### Crystals that contain vanadium and their calculated shear modulus and volume per atom

The following table covers 7 crystals that contain vanadium. Their shear modulus and volume per atom are not measured values but results of r2SCAN calculations that I carried out with VASP 6.6.1.

```
crystal   structure  shear modulus (GPa)  volume per atom (Å³)
VMo            Cmmm                   71                 14.45
HfVF6         Fm-3m                   36                 16.63
VC        rock salt                  230                  8.93
VAlO4          Cmcm                   75                 10.77
V2Cd2O7        C2/m                   30                 14.18
MgVSe2         C2/m                   47                 19.64
VRh3     Cu3Au type                  168                 13.49
```

- The volume per atom ranges from 8.93 Å³ for VC to 19.64 Å³ for MgVSe2.
- Crystals with a larger volume per atom mostly have a lower shear modulus.
- Compared with V2Cd2O7, MgVSe2 has a larger volume per atom, 19.64 Å³ against 14.18 Å³. Its shear modulus, however, is higher: 47 GPa for MgVSe2 and 30 GPa for V2Cd2O7.